Table of computed basal-plane Drude plasma energy and c-axis product of resistivity and mean free path for crystals that contain aluminium

The table below lists the basal-plane Drude plasma energy and c-axis product of resistivity and mean free path of 11 crystals that contain aluminium. All values were calculated with PBE in VASP.

| crystal | structure | basal-plane Drude plasma energy (eV) | c-axis product of resistivity and mean free path (×10⁻¹⁶ Ω m²) |
|---|---|---|---|
| AlSb | I4_1/amd | 9.0 | 10.595 |
| AlCu3Pt | R3m | 7.1 | 14.436 |
| TiAl4 | R-3m | 6.9 | 25.082 |
| Be2AlNi3 | P-3m1 | 6.4 | 6.504 |
| Al2AsP | R-3m | 5.6 | 16.619 |
| YAl2Ge2 | P-3m1 | 5.5 | 84.844 |
| Al3CoRu2 | P-3m1 | 5.5 | 8.493 |
| Al2NiRh | P4/mmm | 5.2 | 10.131 |
| TaAlCo2 | P4/mmm | 4.9 | 8.504 |
| HfAl3 | I4/mmm | 4.9 | 15.860 |
| LaAl3Au | I4mm | 4.1 | 23.520 |

Among the crystals in the table, AlSb has the highest basal-plane Drude plasma energy, at 9.0 eV, and LaAl3Au has the lowest basal-plane Drude plasma energy, at 4.1 eV. Within this table, the c-axis product of resistivity and mean free path and the basal-plane Drude plasma energy show no clear relation to each other.